Calculated values of band gaps are given for 6 crystals of space group Cm. The calculations used PBE+rVV10L in VASP 6.6.1. The geometries used were relaxed with r2SCAN+D3(BJ) in advance. The mean atomic mass column follows directly from each formula and was not calculated.

| crystal | mean atomic mass (u) | band gap (eV) |
|---|---|---|
| Hf2SnSe4S2 | 95.1 | 0.44 |
| HfSn2Se4S2 | 88.4 | 0.30 |
| Ga2In2Se3S | 79.8 | 0.61 |
| WMoSeS3 | 75.8 | 0.88 |
| Sn3Se4S2 | 81.8 | 0.72 |
| ZnCdBr2Cl2 | 68.1 | 3.04 |

On the whole, the mean atomic mass falls as the band gap rises. Hf2SnSe4S2 and HfSn2Se4S2 run against this: Hf2SnSe4S2 has the larger band gap (0.44 eV against 0.30 eV), yet its mean atomic mass is higher, 95.1 u against 88.4 u. Of all the entries, ZnCdBr2Cl2 has the largest band gap, at 3.04 eV. The smallest band gap, 0.30 eV, is found for HfSn2Se4S2. Of the entries, 3 contain tin. Their mean band gap is 0.49 eV, compared with 1.51 eV for the others.